# Mean nearest-neighbour distance and density of states near the Fermi level of crystals of two elements

We calculated the mean nearest-neighbour distance and density of states near the Fermi level of 10 crystals of two elements with PBEsol, using Quantum ESPRESSO, and the results are collected in the following table.

| crystal | structure | mean nearest-neighbour distance (Å) | DOS within 0.2 eV of the Fermi level (states/eV per atom) |
|---|---|---|---|
| ZnAu5 | R32 | 2.847 | 0.3 |
| MoC | P6_3/mmc | 2.179 | 0.3 |
| RuS2 | rutile | 2.302 | 0.4 |
| In2Cu | I4/mcm | 2.745 | 0.4 |
| AlTc2 | I4/mmm | 2.600 | 0.5 |
| V4Au5 | I4/mmm | 2.613 | 0.8 |
| Ti2P | P-62m | 2.499 | 0.8 |
| Cr2Al | I4/mmm | 2.434 | 0.9 |
| CsK3 | P4/mmm | 4.566 | 0.9 |
| CoO | rock salt | 2.087 | 1.8 |

The mean nearest-neighbour distance is largest for CsK3 (4.566 Å) and smallest for CoO (2.087 Å). The mean nearest-neighbour distance and the density of states near the Fermi level appear to be unrelated in this table.